The table below lists the band gap, volume per atom and effective electron mass of 12 crystals that contain aluminium, calculated with PBE in CP2K.

| crystal | structure | band gap (eV) | volume per atom (Å³) | electron mass (mₑ) |
|---|---|---|---|---|
| AlGaInN3 | Cm | 1.1 | 12.81 | 0.152 |
| Al3InO6 | Cm | 1.2 | 11.06 | 0.314 |
| AlCuO2 | P6_3/mmc | 1.7 | 10.28 | 0.638 |
| AlIn2P3 | I-4m2 | 1.1 | 24.58 | 0.096 |
| Al2B3As5 | C2 | 1.0 | 17.45 | 0.357 |
| Sr2TaAlO6 | P4/mmm | 1.1 | 12.32 | 0.428 |
| Sc3AlInN5 | C2/c | 1.1 | 11.26 | 0.645 |
| ScAlN2 | P-4m2 | 2.2 | 12.53 | 0.642 |
| ScTaAl2O7 | Cmmm | 2.2 | 10.88 | 0.504 |
| AlBSbAs | R3m | 0.8 | 21.26 | 0.331 |
| Al4InSb5 | R3m | 0.6 | 31.62 | 0.054 |
| LaScAl2O6 | P4/mmm | 1.9 | 10.39 | 0.739 |

The 4 crystals that contain scandium have a mean band gap of 1.9 eV, compared with 1.1 eV for the remaining ones. An inverse relation between band gap and volume per atom is apparent. Crystals whose band gap is larger generally have a smaller volume per atom, though not in every case. One departure from the trend concerns ScAlN2 and Al3InO6. With 2.2 eV against 1.2 eV, ScAlN2 has the larger band gap, but its volume per atom (12.53 Å³) is larger than that of Al3InO6 (11.06 Å³).

These calculations do not indicate whether each crystal can be produced. Some of the crystals considered exist only on paper.